Table of distance to the site's neighbours and change in volume per atom for point defects in crystals that contain oxygen

For this part of the report, 8 point defects in crystals that contain oxygen were calculated with SevenNet-0 in SevenNet, and their distance to the site's neighbours and change in volume per atom are given in the table.

| crystal | crystal structure | defect | mean distance to neighbours (Å) | change in volume (%) |
|---|---|---|---|---|
| SnO2 | rutile | 6.25% Se | 2.4840 | 6.4 |
| Y2TaNbO8 | C2 | Lu-doped, cell of 24 atoms | 2.3396 | -1.3 |
| Mg2Zn3O5 | R-3m | 16.7% Cu | 2.2542 | 0.1 |
| Cu2O | Pn-3m | P-doped, cell of 24 atoms | 2.1400 | 4.0 |
| LaYO3 | P3m1 | Zr-doped, cell of 30 atoms | 2.0622 | -0.4 |
| Li2TaNbO6 | R-3 | Ti-doped, cell of 40 atoms | 1.9835 | -1.1 |
| CaRhO3 | Cmcm | 5.56% N | 1.8620 | 0.4 |
| SiCO4 | I4_1md | P-doped, cell of 24 atoms | 1.5890 | 1.4 |

Across the table, the distance to the site's neighbours did not follow the change in volume per atom in any clear way. Of all the crystals in the table, SnO2 with 6.25% Se had the largest change in volume per atom (6.4 %), and Lu-doped Y2TaNbO8 had the smallest change in volume per atom (-1.3 %).